## Table of density and volume per atom for crystals that contain germanium

For 10 crystals that contain germanium I ran r2SCAN calculations in VASP to get the density and volume per atom. The values are in the table. Mean atomic masses follow from the formulas alone.

<table>
<tr><th>crystal</th><th>density (g/cm³)</th><th>mean atomic mass (u)</th><th>volume per atom (Å³)</th></tr>
<tr><td>Ge2SnO3 (P4/mmm)</td><td>6.33</td><td>51.99</td><td>13.648</td></tr>
<tr><td>HfNiGe (Pnma)</td><td>11.38</td><td>103.27</td><td>15.073</td></tr>
<tr><td>ZrGe2S2O4 (P1)</td><td>3.84</td><td>40.51</td><td>17.500</td></tr>
<tr><td>SrPd2GeAs (I4mm)</td><td>7.50</td><td>89.60</td><td>19.832</td></tr>
<tr><td>CdCu2GeS4 (I-4)</td><td>4.60</td><td>55.05</td><td>19.867</td></tr>
<tr><td>TiCu4GeSe3S3 (Cm)</td><td>4.93</td><td>58.98</td><td>19.881</td></tr>
<tr><td>Si15Ge (Amm2)</td><td>2.53</td><td>30.87</td><td>20.261</td></tr>
<tr><td>Au8Ge3Pb (P-4m2)</td><td>13.49</td><td>166.74</td><td>20.518</td></tr>
<tr><td>Y2Pt2GeSn (P-4m2)</td><td>9.09</td><td>126.55</td><td>23.112</td></tr>
<tr><td>Ge2Sn3 (P4/mbm)</td><td>6.96</td><td>100.28</td><td>23.926</td></tr>
</table>

The density runs from 2.53 g/cm³ for Si15Ge up to 13.49 g/cm³ for Au8Ge3Pb. I see a tendency for the mean atomic mass to be higher where the density is higher. I note Ge2SnO3 as an exception. Against CdCu2GeS4, it has the higher density (6.33 g/cm³ against 4.60 g/cm³), while its mean atomic mass is lower (51.99 u against 55.05 u). CdCu2GeS4 is the less dense of the two even though its atoms are heavier. The reason is that they take up more room, 19.867 Å³ per atom against 13.648 Å³ for Ge2SnO3. Mean density: 4.46 g/cm³ over the 3 crystals that contain sulfur, 8.18 g/cm³ over all others.